### Computed densities for crystals that contain tellurium

Calculations with PBEsol, carried out in VASP, provide the densities of the 9 crystals that contain tellurium listed in the table below. Unlike the other columns, the mean atomic mass is not calculated but is determined by the formula alone.

| crystal | structure | mean atomic mass (u) | density (g/cm³) |
|---|---|---|---|
| Pt3TeSe4S | Cm | 117.9 | 9.646 |
| Ba4Ge2TeSe4S3 | Pm | 88.2 | 4.948 |
| ZnSn4Te4Se | R3m | 113.0 | 6.597 |
| CdSn2Pb3Te3Se3 | Amm2 | 132.6 | 7.510 |
| Hg2Pd3PtTe6 | C2/m | 140.1 | 9.703 |
| Cu2HgSiTe4 | Pmn2_1 | 108.3 | 6.573 |
| Te5Se7 | P1 | 99.2 | 6.022 |
| Cd4HgTeSe4 | Cm | 109.4 | 6.156 |
| GaIn2Te3 | C2/m | 113.7 | 6.819 |

Of the crystals in the table, Hg2Pd3PtTe6 has the highest density (9.703 g/cm³) and Ba4Ge2TeSe4S3 the lowest (4.948 g/cm³). Crystals with a higher density tend to have a higher mean atomic mass as well, although the relation is not strict. Compared with CdSn2Pb3Te3Se3, Pt3TeSe4S has the higher density (9.646 g/cm³ against 7.510 g/cm³) and nevertheless the lower mean atomic mass (117.9 u against 132.6 u), contrary to the tendency. It may appear surprising that CdSn2Pb3Te3Se3 is less dense than Pt3TeSe4S, given that its atoms are heavier. The explanation is that they take up more room (29.317 Å³ per atom against 20.291 Å³). As density is mean atomic mass over volume per atom, this is sufficient to account for the difference.